## Crystals that contain platinum: density of states near the Fermi level and Fermi velocity

We calculated the density of states near the Fermi level and Fermi velocity of 14 crystals that contain platinum with PBEsol. The calculations used FLEUR MaX-R8.1. The table gives the results. The structures come from an earlier relaxation with r2SCAN. The mean atomic mass is not a calculated result. It follows from the formula.

\begin{tabular}{lrrrr}
\hline
crystal & structure & DOS within 0.2 eV of the Fermi level (states/eV per atom) & mean atomic mass (u) & mean Fermi velocity (×10⁵ m/s) \\
\hline
TaPt & P4/nmm & 0.477 & 188.01 & 5.2 \\
PtIrWMo & Pmmm & 0.609 & 166.77 & 4.8 \\
PtSb & rock salt & 0.475 & 158.42 & 11.4 \\
PdPt & P4/mmm & 1.914 & 150.75 & 3.3 \\
Al2Pt & antifluorite & 0.391 & 83.01 & 10.0 \\
PtRu & P4/nmm & 0.872 & 148.07 & 5.3 \\
PtS & wurtzite & 0.779 & 113.57 & 4.2 \\
MnCoPdPt & Pmmm & 1.227 & 103.84 & 2.8 \\
CoPdPtW & Pmmm & 1.479 & 136.07 & 2.3 \\
VPt & Pmma & 0.987 & 123.01 & 3.1 \\
NiPtRu2 & Pmmm & 1.452 & 113.98 & 2.9 \\
PdPtSbI & P3m1 & 0.444 & 137.54 & 4.7 \\
AuPt3 & Cmmm & 1.212 & 195.55 & 3.8 \\
Pt2SeS & P4/mmm & 0.507 & 125.30 & 10.6 \\
\hline
\end{tabular}

In most cases, a higher Fermi velocity goes with a lower density of states near the Fermi level. Compare PdPt with MnCoPdPt. The Fermi velocity of PdPt is higher, at 3.3 ×10⁵ m/s against 2.8 ×10⁵ m/s. But its density of states near the Fermi level is higher, at 1.914 states/eV per atom against 1.227 states/eV per atom. The highest density of states near the Fermi level in the table belongs to PdPt (1.914 states/eV per atom). The lowest density of states near the Fermi level belongs to Al2Pt (0.391 states/eV per atom). The 4 crystals that contain palladium have a mean density of states near the Fermi level of 1.266 states/eV per atom. The others have a mean of 0.776 states/eV per atom. Whether every crystal here can be made is not settled by these calculations. Some are hypothetical.